For 14 point defects in crystals that contain silicon, we calculated the outward shift of the neighbours and maximum shift of a host atom. The calculations used GFN1-xTB and were carried out in tblite.

| crystal | crystal structure | defect | mean outward shift of neighbours (Å) | max. shift of a host atom (Å) |
|---|---|---|---|---|
| SiGe7 | Cmm2 | Si-on-Ge antisite (site 2 of 4), −1% biaxial strain in the (110) plane, cell of 32 atoms | -0.03 | 0.03 |
| Si3Ge13 | Cm | Si vacancy (site 3 of 3), cell of 31 atoms | -0.10 | 0.13 |
| Si3Ge3Sn2 | Pm | Ge-on-Sn antisite (site 1 of 2), cell of 32 atoms | -0.16 | 0.18 |
| SiGe3C4 | Cm | C vacancy (site 4 of 4), cell of 31 atoms | 0.03 | 0.20 |
| Si2Ge | Cm | Si-on-Ge antisite (site 3 of 4), cell of 36 atoms | -0.05 | 0.07 |
| SiGe2Sn | P3m1 | Sn vacancy, cell of 35 atoms | -0.68 | 0.95 |
| SiGe | C2/m | Si vacancy, −1% biaxial strain in the (11-20) plane, cell of 35 atoms | -0.29 | 0.59 |
| CoSi | P2_13 | Co vacancy, cell of 31 atoms | -0.02 | 0.06 |
| Si2Ge5Sn | P3m1 | Ge vacancy (next to 4 Si), cell of 31 atoms | -0.64 | 2.28 |
| Si5Sn3 | R3m | Si vacancy (site 5 of 5), cell of 31 atoms | -0.64 | 0.77 |
| Si3Ge | Cmcm | Si-on-Ge antisite, +2.4% biaxial strain in the (010) plane, cell of 32 atoms | -0.05 | 0.06 |
| Si3Ge5 | Cm | Ge-on-Si antisite (site 1 of 6), cell of 32 atoms | 0.03 | 0.05 |
| Si5Ge3 | Pmm2 | Ge vacancy (site 1 of 2), +1.5% biaxial strain in the (001) plane, cell of 31 atoms | -0.35 | 0.53 |
| Si3Ge2 | Imm2 | Ge vacancy (site 4 of 4), cell of 29 atoms | -0.11 | 0.16 |

The maximum shift of a host atom and the outward shift of the neighbours mostly pull in opposite directions. A larger maximum shift of a host atom usually comes with a smaller outward shift of the neighbours. Compare the C vacancy in SiGe3C4 with the Si-on-Ge antisite in Si2Ge. The maximum shift of a host atom is 0.20 Å for the C vacancy in SiGe3C4 and 0.07 Å for the Si-on-Ge antisite in Si2Ge. The outward shift of the neighbours is 0.03 Å for the C vacancy in SiGe3C4 and -0.05 Å for the Si-on-Ge antisite in Si2Ge. So the C vacancy in SiGe3C4 has the larger maximum shift of a host atom but the larger outward shift of the neighbours.